### The band gap and mean nearest-neighbour distance of crystals of space group Pnma

Calculations with CP2K 2026.2 at the PBE+D3 level furnish the band gap and mean nearest-neighbour distance of the 9 crystals of space group Pnma collected in the following table. Measured band gaps are generally larger than those given by PBE+D3.

```
crystal  band gap (eV)  mean nearest-neighbour distance (Å)
BiSBr             1.78                               2.7760
BiSCl             1.71                               2.7398
Sb2S3             1.23                               2.5720
SbSeBr            1.14                               2.7771
InSeBr            1.10                               2.7106
HgO               1.09                               2.0686
Bi2Se3            0.91                               2.8196
In2Se3            0.78                               2.6209
LaSi              0.00                               2.8184
```

The mean nearest-neighbour distance ranges from 2.0686 Å for HgO to 2.8196 Å for Bi2Se3. Knowing the mean nearest-neighbour distance of a crystal in this set would tell one little about its band gap.